## Calculated mean nearest-neighbour distance and surface energy of films with (10-10) faces

For 9 films with (10-10) faces we compute the mean nearest-neighbour distance and surface energy with MACE-MPA-0 in MACE. The table gives the values.

```json
[
  {"crystal": "HfAl2(10-10)", "crystal structure": "P6_3/mmc", "film": "13.6 Å", "mean nearest-neighbour distance (Å)": 2.7340, "surface energy (J/m²)": 1.7},
  {"crystal": "MnPtTe2(10-10)", "crystal structure": "P-3m1", "film": "14.8 Å", "mean nearest-neighbour distance (Å)": 2.7839, "surface energy (J/m²)": 0.2},
  {"crystal": "NbMnP2(10-10)", "crystal structure": "P-3m1", "film": "11.5 Å", "mean nearest-neighbour distance (Å)": 2.3567, "surface energy (J/m²)": 1.3},
  {"crystal": "CrBe2(10-10)", "crystal structure": "P6_3/mmc", "film": "3.6 Å", "mean nearest-neighbour distance (Å)": 2.0845, "surface energy (J/m²)": 2.9},
  {"crystal": "V2AlC(10-10)", "crystal structure": "P6_3/mmc", "film": "12.6 Å", "mean nearest-neighbour distance (Å)": 2.1589, "surface energy (J/m²)": 3.0},
  {"crystal": "TiCrC2(10-10)", "crystal structure": "R-3m", "film": "4.3 Å", "mean nearest-neighbour distance (Å)": 1.9435, "surface energy (J/m²)": 3.3},
  {"crystal": "Mo3P2C(10-10)", "crystal structure": "R32", "film": "7.8 Å", "mean nearest-neighbour distance (Å)": 2.2268, "surface energy (J/m²)": 2.1},
  {"crystal": "CdPbTe2(10-10)", "crystal structure": "R-3m", "film": "3.9 Å", "mean nearest-neighbour distance (Å)": 2.8824, "surface energy (J/m²)": 0.2},
  {"crystal": "LiCl(10-10)", "crystal structure": "wurtzite", "film": "3.4 Å", "mean nearest-neighbour distance (Å)": 2.2835, "surface energy (J/m²)": 0.2}
]
```

Crystals with a larger mean nearest-neighbour distance mostly have a lower surface energy. HfAl2(10-10) departs from this tendency. Its mean nearest-neighbour distance is larger than that of LiCl(10-10) (2.7340 Å against 2.2835 Å), but its surface energy is higher (1.7 J/m² against 0.2 J/m²). CdPbTe2(10-10) has the largest mean nearest-neighbour distance in the table (2.8824 Å), and TiCrC2(10-10) has the smallest mean nearest-neighbour distance (1.9435 Å).